Calculations with rVV10 in the unnamed code yield the density, formation energy, mean nearest-neighbour distance and degree of spin polarisation near the Fermi level of the 6 crystals that contain vanadium in the table.

| crystal | density (g/cm³) | formation energy (eV/atom) | mean nearest-neighbour distance (Å) | degree of spin polarisation (%) |
|---|---|---|---|---|
| V3Se2S4 (P-3m1) | 4.313 | -0.868 | 2.406 | 0.93 |
| VWTe2S2 (P3m1) | 6.889 | -0.478 | 2.530 | 74.21 |
| VGe2PS5 (P3m1) | 3.662 | -0.408 | 2.491 | 76.54 |
| VGe2SbSe5 (P3m1) | 5.458 | -0.309 | 2.730 | 99.77 |
| VGe2SbTe5 (P3m1) | 6.038 | -0.103 | 2.908 | 92.36 |
| VBN2 (P-6m2) | 3.111 | 0.027 | 1.716 | 35.16 |

The degree of spin polarisation near the Fermi level ranges from 0.93 % for V3Se2S4 to 99.77 % for VGe2SbSe5. As a tendency, crystals whose degree of spin polarisation near the Fermi level is higher also have a larger mean nearest-neighbour distance. An exception is VGe2PS5: its degree of spin polarisation near the Fermi level is higher than that of VWTe2S2 (76.54 % against 74.21 %), yet its mean nearest-neighbour distance is smaller (2.491 Å against 2.530 Å). The mean degree of spin polarisation near the Fermi level is 89.56 % for the 3 crystals that contain germanium and 36.77 % for all others.